### Crystals that contain titanium: refractive index and band gap

For 7 crystals that contain titanium, the table gives the refractive index and band gap as calculated with r2SCAN using the unnamed plane-wave code. The geometries used here had been relaxed with PBEsol. Unlike the other columns, the mean atomic mass follows directly from the formula.

| crystal | long-wavelength refractive index | mean atomic mass (u) | band gap (eV) |
|---|---|---|---|
| Ti2Si3C5 (P3m1) | 3.21 | 24.0 | 1.454 |
| Zr3TiO8 (I-42m) | 2.30 | 37.5 | 3.847 |
| Hf3TiO8 (I-42m) | 2.24 | 59.3 | 3.828 |
| SrTiO3 (I4/mcm) | 2.38 | 36.7 | 2.371 |
| TiSn3O8 (I-42m) | 2.26 | 44.3 | 2.515 |
| Ba2TiPbO6 (Fm-3m) | 2.34 | 62.6 | 2.029 |
| PbTiO3 (I4/mcm) | 2.76 | 60.6 | 1.825 |

At 3.21, the refractive index of Ti2Si3C5 is the highest in the table. That of Hf3TiO8, at 2.24, is the lowest. The band gap mostly falls as the refractive index rises across the table. Compared with Hf3TiO8, Zr3TiO8 has the higher refractive index (2.30 against 2.24) and still the larger band gap (3.847 eV against 3.828 eV). With almost equal refractive index, 2.24 for Hf3TiO8 and 2.26 for TiSn3O8, the two differ clearly in band gap: 3.828 eV against 2.515 eV.